The table lists the volume per atom, density and formation energy of 11 crystals of four elements, as calculated with PBEsol in Quantum ESPRESSO 7.5. Mean atomic masses are taken from the chemical formula and are not results of the calculations.

```
crystal	structure	volume per atom (Å³)	density (g/cm³)	formation energy (eV/atom)	mean atomic mass (u)
La6GaIn8Ge	I4/m	27.458	7.160	-0.6113	118.4
MgHgTeSe	P4/mmm	24.424	7.334	-0.5180	107.9
HfTiCuRu	P4mm	15.230	10.657	-0.4044	97.7
NiPdTe2Se2	P2	20.765	7.707	-0.2798	96.4
GaIn4Sb3P2	Imm2	29.209	5.436	-0.1160	95.6
Cu2ZnSnSe4	I-4	22.631	5.752	-0.3628	78.4
Ga2BSb2As	I-4m2	18.893	6.866	0.3537	78.1
HfCoNiSi2	Cmme	13.084	8.942	-0.8131	70.5
Sr3Fe2CuO6	P4/mmm	12.876	5.740	-1.9463	44.5
ZrHfTi2O8	P-1	11.428	5.975	-3.3197	41.1
YScAl2N4	Pmmm	10.908	4.640	-1.3474	30.5
```

The volume per atom ranges from 10.908 Å³ for YScAl2N4 to 29.209 Å³ for GaIn4Sb3P2. A tendency is seen for the mean atomic mass to be higher in crystals whose volume per atom is larger.

An exception is Cu2ZnSnSe4: its volume per atom is larger than that of HfTiCuRu (22.631 Å³ against 15.230 Å³), yet its mean atomic mass is lower (78.4 u against 97.7 u). GaIn4Sb3P2 and MgHgTeSe also run counter to the tendency, since for GaIn4Sb3P2 a larger volume per atom (29.209 Å³ vs. 24.424 Å³ for MgHgTeSe) is accompanied by a lower mean atomic mass (95.6 u vs. 107.9 u for MgHgTeSe). Crystals that contain gallium, 3 in number, have a mean volume per atom of 25.187 Å³. For the others the mean is 16.418 Å³.